**Band gap and density of crystals of space group C2 from calculation**

Calculations with PBE in VASP 6.6.1 supply the band gap and density of the 10 crystals of space group C2 gathered in the following table.

```
crystal	band gap (eV)	density (g/cm³)
TaNbSb2	0.00	10.03
HfNbSi2Ge2	0.00	8.04
ZnHg2Te3	0.62	7.40
SiGe3Sn2N8	1.08	5.67
LuInSi2O7	3.34	5.45
MgScZr6Si8	0.00	4.90
Al3BiAs2O12	1.83	3.81
KNaGeAs2	0.70	3.23
Al2GaP3O12	4.97	2.75
Si3GeO8	4.65	2.57
```

Across the table, the density is highest for TaNbSb2 (10.03 g/cm³) and lowest for Si3GeO8 (2.57 g/cm³). A higher density is, for the most part, accompanied by a smaller band gap. An exception appears with LuInSi2O7 and KNaGeAs2. Although LuInSi2O7 has the higher density (5.45 g/cm³ against 3.23 g/cm³), its band gap of 3.34 eV is larger than the 0.70 eV of KNaGeAs2. Another counterexample involves ZnHg2Te3 and MgScZr6Si8. The density of ZnHg2Te3 is higher, at 7.40 g/cm³ against 4.90 g/cm³ for MgScZr6Si8, whereas its band gap, 0.62 eV, is larger than that of MgScZr6Si8, 0.00 eV. Among the 4 crystals that contain oxygen, the mean density is 3.65 g/cm³, compared with 6.54 g/cm³ for the remaining ones.

Whether every one of these crystals can be made is not something these calculations reveal, and some exist only on paper.